This exercise uses 11 crystals that contain selenium. Their volume per atom, band gap and density come from calculations with WC in Quantum ESPRESSO.

| crystal | structure | volume per atom (Å³) | band gap (eV) | density (g/cm³) |
|---|---|---|---|---|
| PbSe | rock salt | 28.40 | 0.2 | 8.4 |
| Ca3SeO2 | P-3m1 | 16.96 | 1.1 | 3.8 |
| Zn3CdSe4 | P3m1 | 23.73 | 0.7 | 5.5 |
| FeSe2 | Pnnm | 15.98 | 0.4 | 7.4 |
| Ga2SeO2 | I4/mmm | 13.29 | 0.0 | 6.3 |
| Cd2TeSe | P-4m2 | 31.27 | 0.3 | 5.7 |
| MgHgSe2 | P3m1 | 27.62 | 0.2 | 5.8 |
| Sr3SeO2 | P-3m1 | 20.55 | 1.5 | 5.0 |
| ZrSeO | half-Heusler | 17.37 | 0.9 | 5.9 |
| ZrTiSe4 | P-4m2 | 22.03 | 0.0 | 5.7 |
| Sr4SeO3 | Pm-3m | 20.82 | 2.5 | 4.8 |

Is the volume per atom related to the band gap here? The table shows no clear link. The volume per atom ranges from 13.29 Å³ for Ga2SeO2 to 31.27 Å³ for Cd2TeSe. Split the table in two. The 5 crystals that contain oxygen have a mean volume per atom of 17.80 Å³. The rest have 24.84 Å³.